We collect here the defect formation energy, maximum shift of a host atom and density of states near the Fermi level of 6 tungsten vacancies in crystals that contain tungsten. PBEsol calculations in VASP 6.6.1 provide every value.

| crystal | crystal structure | defect | defect formation energy (eV) | max. shift of a host atom (Å) | DOS within 0.4 eV of the Fermi level (states/eV per atom) |
|---|---|---|---|---|---|
| Al5CuWMo | P4/mmm | W vacancy, cell of 31 atoms | 1.3 | 0.14 | 0.26 |
| TiWN2 | P3m1 | W vacancy (site 1 of 2), cell of 31 atoms | 1.4 | 0.37 | 0.51 |
| W3Mo5 | C2/m | W vacancy (next to 5 Mo and 3 W), cell of 31 atoms | 3.2 | 0.04 | 0.59 |
| NbW3 | Cmmm | W vacancy (8-fold site), cell of 35 atoms | 4.1 | 0.06 | 0.58 |
| NbW4 | I4/mmm | W vacancy (next to 8 W), cell of 24 atoms | 4.4 | 0.04 | 0.58 |
| WC | WC type | W vacancy, cell of 35 atoms | 6.3 | 0.11 | 0.26 |

The table shows a tendency for the maximum shift of a host atom to decrease as the density of states near the Fermi level increases. Compare the W vacancy in TiWN2 with the W vacancy in WC: the density of states near the Fermi level of the W vacancy in TiWN2, 0.51 states/eV per atom, exceeds that of the W vacancy in WC, 0.26 states/eV per atom, yet the maximum shift of a host atom of the W vacancy in TiWN2, 0.37 Å, is larger than the 0.11 Å of the W vacancy in WC. These energies describe neutral defects, for atoms exchanged with the pure elements.